The table below lists the band gap, volume per atom and formation energy of 12 crystals of space group R3 that contain oxygen, as calculated with PBE in CP2K 2026.2.

```
crystal     band gap (eV)  volume per atom (Å³)  formation energy (eV/atom)
LuAlBi2O6            2.63                16.334                       -2.00
In2GeSnO6            1.28                13.523                       -1.34
MnBiO3               0.24                12.787                       -1.35
Na2HfMoO6            1.68                12.323                       -2.44
AlInGeSnO6           1.24                12.199                       -1.68
MgCdW2O6             0.00                11.889                       -1.72
Ti2ZnCdO6            3.07                11.460                       -2.30
LuSc2AlO6            4.44                11.398                       -3.34
Sc3AlO6              4.33                11.030                       -3.36
HfZn2GeO6            2.80                10.860                       -2.05
Li2NbPO6             3.16                 9.957                       -2.21
LiTaNbHO6            2.94                 9.866                       -2.25
```

The largest band gap in the table belongs to LuSc2AlO6, at 4.44 eV, and the smallest to MgCdW2O6, at 0.00 eV. As a rule, though not always, the crystals whose band gap is larger are those whose formation energy is lower. Not every pair fits, however. For In2GeSnO6 and MgCdW2O6 the band gap is 1.28 eV and 0.00 eV, and the formation energy is -1.34 eV/atom and -1.72 eV/atom, so the larger band gap here goes with the higher formation energy. Another counter-example is provided by Li2NbPO6 and Na2HfMoO6. Of the two, Li2NbPO6 has the larger band gap (3.16 eV against 1.68 eV), but its formation energy (-2.21 eV/atom) is higher than that of Na2HfMoO6 (-2.44 eV/atom). The mean band gap is 3.16 eV for the 4 crystals that contain aluminium and 1.90 eV for the rest of the table.